Calculated minimum direct gap, mean nearest-neighbour distance and static permittivity of crystals of two elements

The table below lists the minimum direct gap, mean nearest-neighbour distance and static permittivity of 10 crystals of two elements, as calculated with PW91 in VASP.

```
crystal               minimum direct gap (eV)  mean nearest-neighbour distance (Å)  static relative permittivity
GaN (zinc blende)                         1.6                                 1.97                            11
GaP (zinc blende)                         1.6                                 2.38                            13
GaN (wurtzite)                            1.7                                 1.97                            11
Na2Te (antifluorite)                      2.0                                 3.17                             8
AlN (zinc blende)                         4.0                                 1.91                             9
AlN (wurtzite)                            4.1                                 1.90                             9
SiC (zinc blende)                         4.6                                 1.90                            10
CaCl2 (fluorite)                          4.9                                 2.92                            11
CaCl2 (Pnnm)                              5.4                                 2.76                             7
BN (wurtzite)                             8.3                                 1.57                             7
```

The series BN 7, AlN (wurtzite) 9, GaN (wurtzite) 11 differs only in one element, taken from successive rows of the same group. Along it, the static permittivity increases throughout. The static permittivity and the minimum direct gap tend to move in opposite directions: where the static permittivity is higher, the minimum direct gap is mostly smaller. Consider, as a counterexample, CaCl2 (fluorite) and Na2Te. The static permittivity is 11 for CaCl2 (fluorite) and 8 for Na2Te, whereas the minimum direct gap is 4.9 eV and 2.0 eV, so the minimum direct gap of CaCl2 (fluorite) is larger despite its higher static permittivity. If we separate the 3 crystals that contain gallium from the rest, we find a mean static permittivity of 12 for them and of 9 for the others.